## Films that contain nickel: density of states near the Fermi level and work function

The table below lists density of states near the Fermi level and work function for 12 films that contain nickel. All values were calculated with PBE in SIESTA. The crystal structures had been relaxed beforehand with PBEsol, a different method from the one used here.

```json
[
  {"crystal": "Ni3Ru(100)", "crystal structure": "Pmmn", "film": "4.1 Å", "DOS within 0.2 eV of the Fermi level (states/eV per atom)": 1.81, "work function (eV)": 4.835},
  {"crystal": "Ni6Pt(100)", "crystal structure": "C2/m", "film": "10.0 Å", "DOS within 0.2 eV of the Fermi level (states/eV per atom)": 1.63, "work function (eV)": 4.218},
  {"crystal": "NiPd(11-20)", "crystal structure": "R-3m", "film": "8.0 Å", "DOS within 0.2 eV of the Fermi level (states/eV per atom)": 1.60, "work function (eV)": 4.396},
  {"crystal": "VNi2(001)", "crystal structure": "Immm", "film": "11.3 Å", "DOS within 0.2 eV of the Fermi level (states/eV per atom)": 1.20, "work function (eV)": 4.536},
  {"crystal": "FeNi(11-20)", "crystal structure": "R-3m", "film": "8.7 Å", "DOS within 0.2 eV of the Fermi level (states/eV per atom)": 0.99, "work function (eV)": 3.837},
  {"crystal": "CoNiAg4Sn2(100)", "crystal structure": "–", "film": "9 Å, Co at the surface", "DOS within 0.2 eV of the Fermi level (states/eV per atom)": 0.76, "work function (eV)": 4.385},
  {"crystal": "NiPtSiGe(100)", "crystal structure": "Pmn2_1", "film": "3.5 Å", "DOS within 0.2 eV of the Fermi level (states/eV per atom)": 0.65, "work function (eV)": 4.760},
  {"crystal": "AlNiCu(11-20)", "crystal structure": "P3m1", "film": "6.7 Å", "DOS within 0.2 eV of the Fermi level (states/eV per atom)": 0.64, "work function (eV)": 4.192},
  {"crystal": "CoNiB2(100)", "crystal structure": "P2_1/m", "film": "11.1 Å", "DOS within 0.2 eV of the Fermi level (states/eV per atom)": 0.60, "work function (eV)": 4.896},
  {"crystal": "Al2NiCuPt(11-20)", "crystal structure": "P3m1", "film": "8.1 Å", "DOS within 0.2 eV of the Fermi level (states/eV per atom)": 0.53, "work function (eV)": 4.474},
  {"crystal": "NiCu3(111)", "crystal structure": "Cu3Au type", "film": "8.2 Å", "DOS within 0.2 eV of the Fermi level (states/eV per atom)": 0.52, "work function (eV)": 4.857},
  {"crystal": "ZrNiSi2(100)", "crystal structure": "Pmn2_1", "film": "7.7 Å", "DOS within 0.2 eV of the Fermi level (states/eV per atom)": 0.34, "work function (eV)": 3.820}
]
```

For density of states near the Fermi level, Ni3Ru(100) is at the top with 1.81 states/eV per atom. ZrNiSi2(100) is at the bottom with 0.34 states/eV per atom. In this set, the density of states near the Fermi level doesn't follow the work function in any clear direction. The work function hardly differs between Ni6Pt(100) and AlNiCu(11-20) (4.218 eV and 4.192 eV). The density of states near the Fermi level does: 1.63 states/eV per atom for Ni6Pt(100), 0.64 states/eV per atom for AlNiCu(11-20).